**Computed effective electron mass and band gap for crystals of four elements**

Listed below are 7 crystals of four elements together with their effective electron mass and band gap, as calculated with r2SCAN using VASP 6.6.1. Structural relaxation preceded these calculations and was performed with PBE. The mean atomic mass requires no calculation, since it is determined by the formula alone.

```
crystal            electron mass (mₑ)  mean atomic mass (u)  band gap (eV)
Al6Sb2As3P (P3m1)                0.17                  55.1           0.79
LaAl2BiO6 (R32)                  0.34                  49.8           3.05
MgZn2Cd3O6 (Cm)                  0.16                  49.0           0.73
Hf2SiGeO8 (Cm)                   0.75                  48.8           4.98
LuSc2AlO6 (R3)                   1.92                  38.8           4.91
Al3GaInN5 (R3m)                  0.25                  33.6           1.60
MgZnGe2O6 (C2/c)                 0.33                  33.1           3.00
```

Of all entries, Hf2SiGeO8 shows the largest band gap and MgZn2Cd3O6 the smallest, with values of 4.98 eV and 0.73 eV. The effective electron mass and the band gap tend to rise together: where the effective electron mass is larger, the band gap is mostly larger too. The trend does not hold for LuSc2AlO6 and Hf2SiGeO8. Although the effective electron mass of LuSc2AlO6 is larger, at 1.92 mₑ compared with 0.75 mₑ, its band gap is smaller: 4.91 eV against 4.98 eV.

Whether each of these crystals can actually be made is not established by such calculations. Some are known only on paper.